# Outward shift of the neighbours and maximum shift of a host atom across antimony vacancies in crystals that contain antimony

I ran PBE+D3 calculations in CP2K 2026.2 for 7 antimony vacancies in crystals that contain antimony, and the table collects the resulting outward shift of the neighbours and maximum shift of a host atom.

| crystal | crystal structure | defect | mean outward shift of neighbours (Å) | max. shift of a host atom (Å) |
|---|---|---|---|---|
| GaSb | zinc blende | Sb vacancy, cell of 31 atoms | −0.705 | 0.70 |
| Al2GaInSb4 | Pmm2 | Sb vacancy (next to 2 Al and 2 In), cell of 31 atoms | −0.298 | 0.73 |
| Ag3SbS3 | R3c | Sb vacancy, cell of 27 atoms | −0.147 | 0.24 |
| BiSb3Te6 | R3m | Sb vacancy (site 1 of 3), cell of 29 atoms | −0.033 | 0.18 |
| InSb3Te6 | R3m | Sb vacancy (site 3 of 3), cell of 29 atoms | −0.033 | 0.18 |
| Sb2Te3 | R-3m | Sb vacancy, +2% biaxial strain in the (0001) plane, cell of 34 atoms | 0.002 | 0.15 |
| BiSbTe3 | – | Sb vacancy, sheet, cell of 19 atoms | 0.204 | 0.87 |

Of all the entries, the Sb vacancy in BiSbTe3 comes out with the largest maximum shift of a host atom (0.87 Å) and the Sb vacancy in Sb2Te3 with the smallest (0.15 Å). The outward shift of the neighbours does not say much about the maximum shift of a host atom here. The two do not follow any clear pattern.